## Minimum direct gaps of crystals of two elements

This table covers 10 crystals of two elements. Their minimum direct gaps were calculated in VASP 6.6.1 at the PBEsol+D3(BJ) level. Prior to these calculations, each structure was relaxed using PBEsol. The mean atomic mass is not a calculated result but follows from the formula.

| crystal | structure | minimum direct gap (eV) | mean atomic mass (u) |
|---|---|---|---|
| GaAs | zinc blende | 0.314 | 72 |
| CdSe | wurtzite | 0.540 | 96 |
| Cu2O | Pn-3m | 0.565 | 48 |
| SnO2 | P3_121 | 1.795 | 50 |
| Ge3N4 | P6_3/m | 1.947 | 39 |
| ZnS | R3m | 2.120 | 49 |
| CaTe | rock salt | 2.491 | 84 |
| GeS2 | I-42d | 2.559 | 46 |
| AlN | wurtzite | 4.052 | 20 |
| SiO2 | C222_1 | 5.530 | 20 |

Of all entries, SiO2 has the largest minimum direct gap, at 5.530 eV, and GaAs the smallest, at 0.314 eV. Crystals with a higher mean atomic mass tend to have a smaller minimum direct gap. CaTe runs against this trend: its mean atomic mass is higher than that of Cu2O (84 u against 48 u), yet its minimum direct gap, at 2.491 eV, is larger than the 0.565 eV of Cu2O.